Listed here are the maximum atomic spin moment and maximum gap near the Fermi level of 8 point defects in crystals that contain oxygen. All values were obtained from HSE06 calculations run in Quantum ESPRESSO 7.5. The structures used were not relaxed with the present method but had been relaxed earlier with PBEsol.

```
crystal,crystal structure,defect,max. spin moment of an atom (μB),max. gap near the Fermi level (eV)
SrO,rock salt,25% Ag,0.3,0.89
ZrHf2TiO8,Pm,12.5% N,0.6,1.50
Cs6CuAuO2,P-6m2,"O vacancy, cell of 29 atoms",0.0,1.70
Ca6PtO8,Fm-3m,"O vacancy (6-fold site), cell of 29 atoms",0.0,2.72
ZrHfO4,P-4m2,"25% Ta, +1.2% biaxial strain in the (001) plane",0.4,4.26
CsIO3,R3m,"25% Si, −1.6% biaxial strain in the (0001) plane",0.3,4.28
TiSiO4,F-43m,"Al-doped, cell of 24 atoms",0.1,5.69
SiO2,P3_221,16.7% B,0.3,6.20
```

Within this table, maximum atomic spin moment cannot be predicted from maximum gap near the Fermi level in any evident way. The smallest maximum gap near the Fermi level is obtained for SrO with 25% Ag (0.89 eV) and the largest maximum gap near the Fermi level for SiO2 with 16.7% B (6.20 eV).